### Table of ionisation energy, electron affinity and band gap for films with (100) faces

With GPAW 26.7.0, the ionisation energy, electron affinity and band gap were computed at the HSE06@PBE level for 13 films with (100) faces, which are collected in the following table. The geometries are those obtained from an earlier relaxation with PBEsol.

```
crystal,crystal structure,film,ionisation energy (eV),electron affinity (eV),band gap (eV)
Al3In2AsP4(100),Imm2,6.0 Å,5.9,4.726,1.128
Al4GaP5(100),I-4,8.6 Å,6.0,4.666,1.286
In2SeS(100),Pmn2_1,6.0 Å,5.9,4.631,1.283
Al5AsP4(100),I-4,13.1 Å,5.5,4.471,1.025
MgTa2O6(100),P4_2/mnm,9.5 Å,9.3,4.080,5.230
NaInTeSe(100),C2/m,12.0 Å,6.2,3.808,2.406
Al2Ga2In2Sb3As3(100),–,"8 Å, Sb at the surface",4.6,3.722,0.925
Zn3Se2S(100),Cmc2_1,11.7 Å,6.6,3.399,3.193
Si3Ge(100),C2/m,"6.3 Å, H-capped",5.2,3.191,1.994
Zn2TeSe(100),Pmn2_1,6.2 Å,6.2,3.174,3.015
HfSiO4(100),Pmn2_1,6.0 Å,8.4,2.619,5.815
SiO2(100),P4_32_12,5.0 Å,9.9,2.295,7.620
ZrO2(100),P4_2/nmc,9.0 Å,6.3,1.356,4.900
```

Of all entries, Al3In2AsP4(100) has the largest electron affinity, at 4.726 eV, and ZrO2(100) the smallest, at 1.356 eV. Crystals with a larger band gap tend to have a smaller electron affinity. An exception to this tendency is Al4GaP5(100): its band gap is larger than that of Al2Ga2In2Sb3As3(100) (1.286 eV against 0.925 eV), yet its electron affinity is larger (4.666 eV against 3.722 eV). The 3 crystals that contain phosphorus have a mean electron affinity of 4.621 eV, the remaining ones a mean of 3.228 eV.